### Computed lattice parameter a, transverse speed of sound, longitudinal speed of sound and shear modulus of crystals with the cubic perovskite structure that contain iodine

For 8 crystals with the cubic perovskite structure that contain iodine, the lattice parameter a, transverse speed of sound, longitudinal speed of sound and shear modulus were computed with VASP 6.6.1 using PBEsol. The values are collected in the table below.

| crystal | a (Å) | transverse speed of sound (km/s) | longitudinal speed of sound (km/s) | shear modulus (GPa) |
|---|---|---|---|---|
| KGeI3 | 5.790 | 1.681 | 3.0 | 11.9 |
| RbGeI3 | 5.807 | 1.629 | 2.9 | 11.9 |
| CsGeI3 | 5.869 | 1.625 | 2.8 | 12.7 |
| TlGeI3 | 5.726 | 1.453 | 2.6 | 12.3 |
| RbSnI3 | 6.148 | 1.361 | 2.6 | 7.8 |
| CsSnI3 | 6.159 | 1.360 | 2.6 | 8.3 |
| CsPbI3 | 6.262 | 1.229 | 2.3 | 7.4 |
| RbPbI3 | 6.230 | 1.227 | 2.4 | 7.0 |

No crystal in the table exceeds KGeI3 in transverse speed of sound (1.681 km/s), and none falls below RbPbI3 (1.227 km/s). Broadly speaking, longitudinal speed of sound and transverse speed of sound move together: the crystals whose longitudinal speed of sound is higher mostly show a higher transverse speed of sound.

A comparison of RbPbI3 with CsPbI3 runs the other way. With 2.4 km/s against 2.3 km/s, the longitudinal speed of sound of RbPbI3 is higher, while its transverse speed of sound, 1.227 km/s against 1.229 km/s, is lower. Taken together, the 4 crystals that contain germanium reach a mean transverse speed of sound of 1.597 km/s. For the remaining crystals the mean is 1.294 km/s.